We report the mean nearest-neighbour distance, Fermi velocity and density of 7 crystals that contain scandium. The values were obtained from LDA calculations in Quantum ESPRESSO.

| crystal | structure | mean nearest-neighbour distance (Å) | mean Fermi velocity (×10⁵ m/s) | density (g/cm³) |
|---|---|---|---|---|
| SrMgScCd | P4mm | 3.10 | 2.884 | 4.4 |
| Li2ScTa | Pmm2 | 2.70 | 3.342 | 5.6 |
| ScNi | CsCl type | 2.67 | 5.972 | 5.9 |
| La2ScV | Pmm2 | 3.09 | 2.131 | 6.4 |
| ScCrMo2 | P2/m | 2.62 | 3.616 | 8.1 |
| ScGaPd2 | Heusler | 2.70 | 6.260 | 9.0 |
| MgScAu2 | Heusler | 2.83 | 7.468 | 11.1 |

Of all crystals listed, MgScAu2 has the highest Fermi velocity (7.468 ×10⁵ m/s), while La2ScV has the lowest Fermi velocity (2.131 ×10⁵ m/s). In most cases, the crystals with the higher density also have the higher Fermi velocity. La2ScV and Li2ScTa run against this tendency. La2ScV has the higher density of the two (6.4 g/cm³ against 5.6 g/cm³), yet its Fermi velocity is lower (2.131 ×10⁵ m/s against 3.342 ×10⁵ m/s).